Calculated density and volume per atom across crystals that contain titanium

Using PET-OMat-S in UPET, we calculated the density and volume per atom of 13 crystals that contain titanium, and the results are listed below. Unlike the other columns, the mean atomic mass comes straight from the formula rather than from the calculations.

| crystal | structure | density (g/cm³) | volume per atom (Å³) | mean atomic mass (u) |
|---|---|---|---|---|
| LiTi2S4 | spinel | 2.9 | 18.745 | 32.99 |
| LiTi2 | I4/mmm | 3.1 | 18.096 | 34.22 |
| Zr3TiS8 | R-3m | 3.5 | 22.829 | 48.17 |
| TiBrCl | Imma | 4.0 | 22.809 | 54.41 |
| ZrTi3Si4 | Pmmm | 4.6 | 15.543 | 43.40 |
| TiAlSb2O6 | Pmm2 | 5.4 | 12.695 | 41.44 |
| BaTiO3 | R3m | 5.7 | 13.569 | 46.64 |
| ZrTiC2 | R-3m | 5.8 | 11.646 | 40.78 |
| ZrHfTi2O8 | P1 | 6.1 | 11.122 | 41.12 |
| Hf2TiSiO8 | P2 | 6.4 | 12.118 | 46.74 |
| TiSnC2 | R-3m | 6.6 | 11.959 | 47.65 |
| TiNiSn | half-Heusler | 7.1 | 17.513 | 75.09 |
| HfTiTaNbO8 | Cmm2 | 7.2 | 12.051 | 52.35 |

There is a general tendency for the volume per atom to be smaller in crystals whose density is higher. Exceptions exist. For TiNiSn, the density is 7.1 g/cm³ and the volume per atom 17.513 Å³, for ZrTiC2 they are 5.8 g/cm³ and 11.646 Å³, so the density of TiNiSn is higher while its volume per atom is larger. TiNiSn is the denser of the two even though its volume per atom is larger. The reason is the atomic mass: its atoms average 75.09 u, against 40.78 u for ZrTiC2. Since density is mean atomic mass over volume per atom, the heavier atoms more than make up for the extra room. Splitting the table, the 5 entries that contain oxygen come out at a mean volume per atom of 12.311 Å³, compared with 17.393 Å³ for the remainder.